Crystals of space group P2/c that contain germanium and their calculated formation energy and volume per atom

The table below lists the formation energy and volume per atom of 7 crystals of space group P2/c that contain germanium, as calculated with r2SCAN in VASP. The mean atomic mass in the table is not a result of the calculations. It follows directly from the chemical formula.

```
crystal,mean atomic mass (u),formation energy (eV/atom),volume per atom (Å³)
SiGeO4,27,-2.34,8.392
Hf2SiGeO8,49,-3.20,11.101
TiSiGe,50,-0.44,14.899
WGeO4,53,-1.87,13.969
TiMoGe4,72,-0.20,15.513
SiGeSn2,85,0.19,28.114
GeSn,96,0.27,23.173
```

The volume per atom ranges from 8.392 Å³ for SiGeO4 to 28.114 Å³ for SiGeSn2. In most cases, the crystals whose volume per atom is larger are also those whose mean atomic mass is higher. The tendency does not hold in every case. Compare TiSiGe and WGeO4: the former has the larger volume per atom (14.899 Å³ against 13.969 Å³), but its mean atomic mass is lower (50 u against 53 u). Grouping the table, we obtain a mean volume per atom of 11.154 Å³ for the 3 crystals that contain oxygen and of 20.425 Å³ for all others.